Point defects in crystals that contain oxygen: maximum gap near the Fermi level, change in volume per atom and distance to the site's neighbours

Calculated maximum gap near the Fermi level, change in volume per atom and distance to the site's neighbours of 10 point defects in crystals that contain oxygen (WC, SIESTA 5.4.2).

| crystal | crystal structure | defect | max. gap near the Fermi level (eV) | change in volume (%) | mean distance to neighbours (Å) |
|---|---|---|---|---|---|
| Cu2O | Pn-3m | N-doped, cell of 24 atoms | 0.54 | -0.56 | 1.80 |
| SiO2 | C2 | Ga-doped, cell of 24 atoms | 5.54 | -1.22 | 1.84 |
| LaYNb2O8 | C2 | Mo-doped, cell of 24 atoms | 2.45 | -0.30 | 1.89 |
| HfTi3O8 | Cmmm | V-doped, cell of 24 atoms | 1.28 | -0.76 | 1.93 |
| Ta3VO10 | Pm | 10% N | 0.32 | 0.97 | 1.97 |
| ZnSnO3 | R-3 | 12.5% Ta | 1.34 | 0.54 | 2.01 |
| LuYTa2O8 | P2 | Ti-doped, cell of 24 atoms | 3.57 | -1.10 | 2.03 |
| LiLaSO | P4/nmm | 12.5% Hf | 2.39 | -2.08 | 2.05 |
| SrTiO3 | I4/mcm | Au-doped, cell of 40 atoms | 0.43 | 1.46 | 2.06 |
| BaPbO3 | I4/mcm | 8.33% F | 0.31 | 2.37 | 2.34 |

Where the change in volume per atom is larger, the maximum gap near the Fermi level is mostly smaller. Mo-doped LaYNb2O8 is an exception: its change in volume per atom is larger than that of V-doped HfTi3O8 (-0.30 % against -0.76 %), yet its maximum gap near the Fermi level is larger (2.45 eV against 1.28 eV). Likewise, ZnSnO3 with 12.5% Ta has a larger change in volume per atom than N-doped Cu2O (0.54 % against -0.56 %), and its maximum gap near the Fermi level (1.34 eV) is nonetheless larger than that of N-doped Cu2O (0.54 eV). BaPbO3 with 8.33% F has the largest change in volume per atom (2.37 %), LiLaSO with 12.5% Hf the smallest change in volume per atom (-2.08 %).